## Computed work function and density of states near the Fermi level of films that contain gallium

The table lists work function and density of states near the Fermi level for 10 films that contain gallium. All values were calculated with LDA in GPAW. Structure relaxation was done separately, with PBE.

| crystal | crystal structure | film | work function (eV) | DOS within 0.2 eV of the Fermi level (states/eV per atom) |
|---|---|---|---|---|
| Ga2SbN(110) | – | 9 Å, N at the surface | 5.07 | 0.6 |
| AlGaCo2(110) | P4/mmm | 6.1 Å | 5.04 | 1.0 |
| TiGa2Co3(110) | – | 12 Å, Ti at the surface | 4.87 | 0.8 |
| GaAu(100) | Pnma | 6.2 Å | 4.65 | 0.4 |
| Ti3Al2Ga(001) | P2/m | 6.9 Å | 4.55 | 1.3 |
| Ga5Mo2(100) | P4/mbm | 4.6 Å | 4.55 | 0.5 |
| GaAlSb2(010) | Cm | 5.6 Å | 4.54 | 0.4 |
| AlGaCd(001) | – | 9 Å, Cd at the surface | 4.17 | 0.4 |
| Al2Ga(001) | – | 9 Å, Al at the surface | 4.13 | 0.4 |
| Ga2B5N7(110) | – | 9 Å, Ga at the surface | 3.40 | 0.2 |

Where the density of states near the Fermi level is higher, the work function is usually larger too. Ti3Al2Ga(001) and Ga2SbN(110) go against the tendency. The density of states near the Fermi level is higher for Ti3Al2Ga(001), at 1.3 states/eV per atom against 0.6 states/eV per atom. Its work function is still smaller, at 4.55 eV against 5.07 eV. Of all entries, Ti3Al2Ga(001) has the highest density of states near the Fermi level (1.3 states/eV per atom). Ga2B5N7(110) has the lowest (0.2 states/eV per atom).